Screening of films that contain cobalt: surface energy and mean nearest-neighbour distance

Listed below are the surface energy and mean nearest-neighbour distance of 14 films that contain cobalt, as obtained from calculations at the MACE-MPA-0 level with MACE.

| crystal | crystal structure | film | surface energy (J/m²) | mean nearest-neighbour distance (Å) |
|---|---|---|---|---|
| CrCoSi2(001) | P2_1 | 4.6 Å | 2.1 | 2.3384 |
| Co4Pd(010) | Immm | 3.5 Å | 2.2 | 2.4001 |
| FeCo(010) | Cmmm | 16.1 Å | 2.3 | 2.4399 |
| CoAg(11-20) | WC type | 4.1 Å | 1.1 | 2.4739 |
| Hf2CoAuSn2(11-20) | R3m | 4.4 Å | 1.3 | 2.5598 |
| Al2CoCu(110) | P4/mmm | 12.2 Å | 1.5 | 2.4570 |
| CoCu(10-10) | P-3m1 | 4.3 Å | 1.8 | 2.4332 |
| CoPdSiGe(110) | P4mm | 4.6 Å | 0.7 | 2.3535 |
| AlCoRu(100) | I4mm | 7.1 Å | 2.4 | 2.4513 |
| CoSbS(100) | Pmn2_1 | 9.1 Å | 1.0 | 2.2808 |
| V2CoRuSi2(100) | Pmn2_1 | 3.7 Å | 2.1 | 2.3371 |
| CoNiCu(010) | Imm2 | 8.8 Å | 2.1 | 2.4480 |
| CoSi2(111) | fluorite | 15.5 Å | 1.5 | 2.3071 |
| CoNiGe2(010) | Pmc2_1 | 17.9 Å | 1.8 | 2.3465 |

No consistent tendency in the surface energy can be read from the mean nearest-neighbour distance for this set of crystals. The surface energy ranges from 0.7 J/m² for CoPdSiGe(110) to 2.4 J/m² for AlCoRu(100). With mean nearest-neighbour distance values of 2.4570 Å and 2.4513 Å, Al2CoCu(110) and AlCoRu(100) are almost indistinguishable in this respect, whereas their surface energy values, 1.5 J/m² and 2.4 J/m², are clearly distinct.